Change in volume per atom and distance to the site's neighbours of zirconium-doped crystals

The table below holds 13 zirconium-doped crystals. Its columns give the change in volume per atom and distance to the site's neighbours. The values come from calculations with MACE-MPA-0+D3(BJ) in MACE 0.3.16.

| crystal | crystal structure | defect | change in volume (%) | mean distance to neighbours (Å) |
|---|---|---|---|---|
| Hf2Se3S | P3m1 | Zr-doped, cell of 24 atoms | 0.21 | 2.68 |
| MoSe2 | P6_3/mmc | Zr-doped, cell of 24 atoms | 1.99 | 2.63 |
| TiSnSeS3 | P3m1 | Zr-doped, cell of 36 atoms | 1.18 | 2.62 |
| Al2PBrCl2 | P2/m | Zr-doped, cell of 24 atoms | 2.12 | 2.53 |
| In5AgSe4S4 | P-42m | Zr-doped, cell of 28 atoms | 0.23 | 2.50 |
| Al3InO6 | R3 | Zr-doped, cell of 40 atoms | 2.53 | 2.11 |
| HfSn3O8 | Pmmm | Zr-doped, cell of 24 atoms | 1.04 | 2.11 |
| AlGaIn2O6 | R3 | Zr-doped, cell of 40 atoms | 3.00 | 2.11 |
| AlIn3O6 | R3 | Zr-doped, cell of 40 atoms | 3.13 | 2.11 |
| BaSnO3 | cubic perovskite | Zr-doped, cell of 40 atoms | 0.69 | 2.10 |
| Al2O3 | R-3c | Zr-doped, cell of 40 atoms | 3.13 | 2.09 |
| AlGaInN3 | Cm | Zr-doped, cell of 36 atoms | 0.02 | 2.06 |
| NaNbO3 | R3c | Zr-doped, cell of 30 atoms | 1.39 | 2.02 |

The largest distance to the site's neighbours in the table is that of Zr-doped Hf2Se3S. The smallest is that of Zr-doped NaNbO3. The distance to the site's neighbours and the change in volume per atom show no clear relation in this table. Zr-doped BaSnO3 and Zr-doped Al2O3 are a useful pair. They share nearly the same distance to the site's neighbours (2.10 Å and 2.09 Å). Yet their change in volume per atom is clearly different (0.69 % and 3.13 %).